**Computed densities of states near the Fermi level across crystals that contain zinc**

The table below lists the densities of states near the Fermi level of 7 crystals that contain zinc, calculated with PBEsol in VASP 6.6.1. Structures used here had been relaxed beforehand with PBE. The column for mean atomic mass follows from each formula and is not an output of the calculations.

```
crystal     structure  DOS within 0.2 eV of the Fermi level (states/eV per atom)  mean atomic mass (u)
ZnCoSn8          C222                                                       0.48                107.40
TiZnSn       P6_3/mmc                                                       0.83                 77.32
Zn3Ge2         P4/mbm                                                       0.36                 68.28
Ti2ZnPd          P4mm                                                       0.68                 66.88
ZnCuSeS          P3m1                                                       0.48                 59.99
ZnIn2PbO6       P-6m2                                                       0.23                 59.82
Ca2ZnGe3H2         Pm                                                       0.04                 45.68
```

As a general tendency, a higher mean atomic mass goes with a higher density of states near the Fermi level in this table. Against the tendency, ZnCoSn8 shows a higher mean atomic mass than Ti2ZnPd (107.40 u vs. 66.88 u), while its density of states near the Fermi level is lower (0.48 states/eV per atom vs. 0.68 states/eV per atom). The highest density of states near the Fermi level in the table belongs to TiZnSn (0.83 states/eV per atom), the lowest to Ca2ZnGe3H2 (0.04 states/eV per atom).